Table of density and mean nearest-neighbour distance for crystals that contain boron

Calculations with PBE+D3(BJ) in GPAW 26.7.0 supply the density and mean nearest-neighbour distance of the 8 crystals that contain boron shown below.

\begin{tabular}{lrrr}
\hline
crystal & structure & density (g/cm³) & mean nearest-neighbour distance (Å) \\
\hline
AlB5N6 & R32 & 2.42 & 1.4869 \\
B4PN3 & R-3m & 2.21 & 1.5121 \\
B2AsN & Pmm2 & 3.64 & 1.5817 \\
AlB3AsN3 & P3m1 & 4.21 & 1.7036 \\
AlB3P2N2 & P3m1 & 2.73 & 1.8385 \\
InB5P6 & Amm2 & 2.92 & 1.8978 \\
AlB3As4 & Imm2 & 3.87 & 2.0119 \\
GaInBAs3 & P6\_3mc & 6.26 & 2.3815 \\
\hline
\end{tabular}

The largest mean nearest-neighbour distance in the table belongs to GaInBAs3 (2.3815 Å). The smallest is that of AlB5N6 (1.4869 Å). As a rule, the mean nearest-neighbour distance and the density rise together in this table, although individual crystals may depart from this.

Compare AlB3P2N2 and B2AsN: the mean nearest-neighbour distance is larger for AlB3P2N2 (1.8385 Å against 1.5817 Å), whereas the density of AlB3P2N2 is lower (2.73 g/cm³ against 3.64 g/cm³). This does not follow the tendency. An additional case of this kind is given by InB5P6 and AlB3AsN3, for which the larger mean nearest-neighbour distance belongs to InB5P6 (1.8978 Å, compared with 1.7036 Å for AlB3AsN3), whereas the density of InB5P6 is lower (2.92 g/cm³, compared with 4.21 g/cm³).